### Table of maximum shift of a host atom and outward shift of the neighbours for point defects in crystals that contain aluminium

The table lists maximum shift of a host atom and outward shift of the neighbours for 9 point defects in crystals that contain aluminium, calculated with LDA in VASP.

```
crystal,crystal structure,defect,max. shift of a host atom (Å),mean outward shift of neighbours (Å)
Al4SbAs2P,R3m,"As vacancy (site 1 of 2), cell of 31 atoms",0.42,-0.268
Al2In3AsP4,R3m,"In vacancy (next to 1 As and 3 P), cell of 29 atoms",0.59,-0.398
AlGaIn2SbAs3,Pm,"As-on-In antisite (next to 2 As and 2 Sb), cell of 32 atoms",0.09,-0.021
ZrHfAl,Ima2,"Hf-on-Zr antisite, cell of 24 atoms",0.02,-0.005
Al3Ga3Sb5P,P3m1,"Sb vacancy (site 1 of 5), cell of 35 atoms",0.99,-0.574
AlGa4InN6,Cm,"Ga vacancy (site 3 of 4), cell of 35 atoms",0.31,0.255
Al3GaAsP3,R3m,"P vacancy (next to 4 Al), cell of 31 atoms",0.34,-0.147
MnAlFe2,Heusler,"Fe vacancy, cell of 31 atoms",0.15,-0.086
AlRu3,Fm-3m,"Ru vacancy (next to 8 Ru), cell of 31 atoms",0.05,0.004
```

The maximum shift of a host atom and the outward shift of the neighbours tend to move in opposite directions across the table. The trend breaks for the Ga vacancy in AlGa4InN6 and the As-on-In antisite in AlGaIn2SbAs3. Although the maximum shift of a host atom of the Ga vacancy in AlGa4InN6 is larger, at 0.31 Å against 0.09 Å, its outward shift of the neighbours of 0.255 Å is larger than the −0.021 Å of the As-on-In antisite in AlGaIn2SbAs3. Of all entries, the Ga vacancy in AlGa4InN6 reaches the largest outward shift of the neighbours (0.255 Å), while the Sb vacancy in Al3Ga3Sb5P has the smallest (−0.574 Å).